**Numerical results for crystals that contain iridium: mean nearest-neighbour distance and bulk modulus**

The table lists the calculated mean nearest-neighbour distance and bulk modulus of 12 crystals that contain iridium. All values were obtained with SevenNet-l3i5 in SevenNet.

```
crystal,structure,mean nearest-neighbour distance (Å),bulk modulus (GPa)
AlIr7,I4/mmm,2.7130,342.5
IrRu,P-3m1,2.6797,337.5
BaCuIrAs2,I-4m2,2.6631,66.5
Ce4Fe2IrRuSi4,I-42m,2.6035,80.3
NiIr,P4/mmm,2.6020,260.5
Co2CuAg2Ir7,Pm,2.5998,186.8
Ni2Ir3,C2/m,2.5961,255.2
Al8CoRh2IrRu4,Cmmm,2.5827,217.4
Al6NiRh3IrRu,Fmmm,2.5762,195.8
CoIrSi2Ge2,R-3m,2.3699,144.8
Ni3IrSi4,Pm,2.3176,179.2
IrRuO4,Cmmm,1.9773,255.6
```

AlIr7 shows the highest bulk modulus in the table, 342.5 GPa. The lowest bulk modulus, 66.5 GPa, belongs to BaCuIrAs2. The table shows no clear relation between the bulk modulus and the mean nearest-neighbour distance.